Below are lattice parameter c and Fermi velocity for 14 crystals of the WC type. Every value is a calculated result. The calculations used AM05 and were run in SIESTA 5.4.2.

```
crystal   c (Å)  mean Fermi velocity (×10⁵ m/s)
SrLa     6.4466                            2.36
ZrHf     5.0685                            3.08
TiAg     4.8167                            2.66
AgPt     4.7505                            8.69
TiAl     4.6222                            2.98
TiCu     4.5161                            2.96
TiNi     4.0357                            2.19
TiCo     3.7945                            2.22
SnS      3.7675                            6.87
WGe      3.6262                            4.76
GeS      3.5250                            7.07
WSi      3.5248                            4.88
TiS      3.2013                            2.17
MoN      2.8278                            6.40
```

The lattice parameter c does not follow the Fermi velocity in any clear way here.